# Static permittivity, maximum zone-centre phonon frequency without LO shift, electronic permittivity and lattice parameter a of crystals of space group P2/c that contain oxygen

Each row is one of 6 crystals of space group P2/c that contain oxygen, with its calculated static permittivity, maximum zone-centre phonon frequency without LO shift, electronic permittivity and lattice parameter a. The method was PBEsol, and the program was the unnamed code.

| crystal | static relative permittivity | max. phonon at Γ, no LO shift (cm⁻¹) | electronic relative permittivity | a (Å) |
|---|---|---|---|---|
| NbTlO4 | 27 | 755.89 | 6.57 | 4.9831 |
| ScNbO4 | 27 | 806.80 | 5.47 | 4.8077 |
| NbBiO4 | 51 | 729.85 | 7.00 | 5.2541 |
| GeSnO4 | 14 | 756.36 | 4.75 | 4.5680 |
| NbInO4 | 21 | 788.90 | 5.35 | 4.8495 |
| TaInO4 | 18 | 801.45 | 4.96 | 4.8373 |

Lattice parameter a and electronic permittivity go together, as a rule. A larger lattice parameter a mostly comes with a higher electronic permittivity. NbInO4 breaks the tendency. With 4.8495 Å, its lattice parameter a is larger than the 4.8077 Å of ScNbO4. Its electronic permittivity of 5.35 is lower than the 5.47 of ScNbO4.